Listed below are 16 crystals of three elements together with their mean nearest-neighbour distance and formation energy, as calculated with PBEsol using Quantum ESPRESSO.

```
crystal          structure  mean nearest-neighbour distance (Å)  formation energy (eV/atom)
Ba4Te3S              Pm-3m                                3.413                       -1.81
ZrMoTe8               P422                                2.843                       -0.34
TiNbRu2            Heusler                                2.679                       -0.46
TiSnS4               P-4m2                                2.444                       -0.86
Ga7Sb3P4               R3m                                2.423                       -0.21
Mn2PBr                R-3m                                2.422                       -0.24
Ni2SiGe             Pmc2_1                                2.292                       -0.45
Zr2CN               P4/nmm                                2.276                       -1.49
BaBiO3                 R-3                                2.267                       -1.86
Sc2Cd3O6               R3m                                2.127                       -2.12
AgHgH3    cubic perovskite                                2.082                        0.63
ZrHfO4               I-4m2                                2.061                       -3.54
GaB3P4               P-43m                                2.041                       -0.22
CrBeN2            P6_3/mmc                                1.902                       -0.80
NaCu3O2               R-3m                                1.877                       -0.62
AlFe2O4             spinel                                1.866                       -1.83
```

The formation energy and the mean nearest-neighbour distance show no clear relation in this table. Ba4Te3S and AlFe2O4 have nearly the same formation energy, -1.81 eV/atom and -1.83 eV/atom, but clearly different values of mean nearest-neighbour distance, 3.413 Å and 1.866 Å. Averaged over the 5 crystals that contain oxygen, the formation energy is -1.99 eV/atom. For the remaining crystals the mean is -0.57 eV/atom.